The table lists the shear modulus, longitudinal speed of sound, formation energy and density of 11 crystals of space group Pmm2, calculated with SevenNet-0 in SevenNet.

```json
[
  {"crystal": "NbMoN2", "shear modulus (GPa)": 114, "longitudinal speed of sound (km/s)": 7.2, "formation energy (eV/atom)": -0.6362, "density (g/cm³)": 8.4},
  {"crystal": "Ni3Ir", "shear modulus (GPa)": 70, "longitudinal speed of sound (km/s)": 5.1, "formation energy (eV/atom)": 0.0149, "density (g/cm³)": 12.9},
  {"crystal": "AgPtMo2", "shear modulus (GPa)": 37, "longitudinal speed of sound (km/s)": 4.6, "formation energy (eV/atom)": 0.0471, "density (g/cm³)": 13.0},
  {"crystal": "CaTi2PbO6", "shear modulus (GPa)": 37, "longitudinal speed of sound (km/s)": 4.7, "formation energy (eV/atom)": -2.7687, "density (g/cm³)": 5.3},
  {"crystal": "GaIn7N8", "shear modulus (GPa)": 51, "longitudinal speed of sound (km/s)": 5.3, "formation energy (eV/atom)": -0.0008, "density (g/cm³)": 6.6},
  {"crystal": "MnFeCo2Pt4", "shear modulus (GPa)": 45, "longitudinal speed of sound (km/s)": 3.7, "formation energy (eV/atom)": -0.1487, "density (g/cm³)": 15.1},
  {"crystal": "KLaHf2O6", "shear modulus (GPa)": 72, "longitudinal speed of sound (km/s)": 5.7, "formation energy (eV/atom)": -3.3336, "density (g/cm³)": 7.4},
  {"crystal": "ZrTiW2Si4", "shear modulus (GPa)": 46, "longitudinal speed of sound (km/s)": 5.4, "formation energy (eV/atom)": -0.3810, "density (g/cm³)": 8.2},
  {"crystal": "ZnCd2TeSeS", "shear modulus (GPa)": 14, "longitudinal speed of sound (km/s)": 3.5, "formation energy (eV/atom)": -0.5828, "density (g/cm³)": 5.1},
  {"crystal": "K2In2TeSO2", "shear modulus (GPa)": 6, "longitudinal speed of sound (km/s)": 3.2, "formation energy (eV/atom)": -1.0679, "density (g/cm³)": 3.8},
  {"crystal": "NaZn2TlF6", "shear modulus (GPa)": 26, "longitudinal speed of sound (km/s)": 4.2, "formation energy (eV/atom)": -2.2607, "density (g/cm³)": 5.5}
]
```

The highest longitudinal speed of sound in the table belongs to NbMoN2 (7.2 km/s), the lowest to K2In2TeSO2 (3.2 km/s). Most crystals with a higher longitudinal speed of sound also show a higher shear modulus, although the pattern is not strict. ZrTiW2Si4 has a higher longitudinal speed of sound than Ni3Ir (5.4 km/s against 5.1 km/s), yet its shear modulus is lower: 46 GPa against 70 GPa.